### Computed formation energy, band gap and lattice parameter a of selected crystals of space group F-43m that contain oxygen

I calculated the formation energy, band gap and lattice parameter a for 11 crystals of space group F-43m that contain oxygen with PBE, using VASP, and list the results below.

| crystal | formation energy (eV/atom) | band gap (eV) | a (Å) |
|---|---|---|---|
| CaZrHfPbO6 | -2.86 | 3.04 | 8.29 |
| KLiTi4O8 | -2.69 | 0.00 | 8.78 |
| MgAl4SnO8 | -2.57 | 1.64 | 8.46 |
| K2MgSiO4 | -2.37 | 2.82 | 8.16 |
| Be4TeO7 | -2.18 | 1.29 | 7.66 |
| CsRbW4O12 | -2.16 | 0.00 | 10.43 |
| LaTlCdMoO6 | -1.85 | 1.89 | 8.32 |
| TaGePbBiO6 | -1.42 | 0.00 | 8.55 |
| LiScIr4O8 | -1.08 | 1.28 | 8.80 |
| LiGaIr4O8 | -0.78 | 0.23 | 8.71 |
| InAgIr4O8 | -0.54 | 0.00 | 9.03 |

CsRbW4O12 has the largest lattice parameter a in the table, at 10.43 Å, and Be4TeO7 the smallest, at 7.66 Å. As a rule, a larger lattice parameter a goes with a smaller band gap here, with some exceptions. The tendency does not hold for LiScIr4O8 and TaGePbBiO6. Although LiScIr4O8 has the larger lattice parameter a, 8.80 Å compared with 8.55 Å, its band gap of 1.28 eV is larger than the 0.00 eV of TaGePbBiO6. Although the lattice parameter a of KLiTi4O8 (8.78 Å) is close to that of LiScIr4O8 (8.80 Å), their values of band gap, 0.00 eV and 1.28 eV, are well separated. I expect the band gaps from PBE to be smaller than measured ones, as is usual for this method. These results say nothing about whether each crystal can actually be made. Some of them exist only on paper.